Computed band gap, mean nearest-neighbour distance and formation energy of selected crystals of space group Fmm2

The band gap, mean nearest-neighbour distance and formation energy given here for 12 crystals of space group Fmm2 are calculated values (r2SCAN+rVV10, the unnamed code). The column of mean atomic masses follows from the formulas and requires no calculation of the crystals.

```
crystal,band gap (eV),mean atomic mass (u),mean nearest-neighbour distance (Å),formation energy (eV/atom)
BN,3.9,12.41,1.44,-1.4071
AlB2N3,3.4,15.10,1.51,-1.1915
ScB2N3,1.2,18.10,1.54,-1.2336
BP,0.3,20.89,1.85,-0.0632
GaB2N3,3.3,22.23,1.52,-0.9432
InB2N3,2.5,29.74,1.56,-0.6795
MnCrAl2Cl4O4,0.5,30.56,2.03,-2.3048
AlGa2N3,1.6,34.74,1.82,-0.5796
InB2P3,0.0,38.23,1.96,0.1282
Zr2TiSnN4Cl4,1.7,45.57,2.20,-1.5875
InB2As3,0.0,60.20,2.05,0.3575
InB2Sb3,0.0,83.62,2.24,0.7023
```

The largest mean nearest-neighbour distance in the table is found for InB2Sb3, with 2.24 Å. The smallest mean nearest-neighbour distance is that of BN, with 1.44 Å. In general, the mean atomic mass is higher where the mean nearest-neighbour distance is larger. An exception is BP: its mean nearest-neighbour distance is larger than that of InB2N3 (1.85 Å against 1.56 Å), yet its mean atomic mass is lower (20.89 u against 29.74 u). For InB2N3 1.56 Å, InB2P3 1.96 Å, InB2As3 2.05 Å, InB2Sb3 2.24 Å, the mean nearest-neighbour distance grows with each step down the group of the exchanged element. MnCrAl2Cl4O4 and InB2As3 have nearly the same mean nearest-neighbour distance (2.03 Å and 2.05 Å) but clearly different values of mean atomic mass (30.56 u and 60.20 u).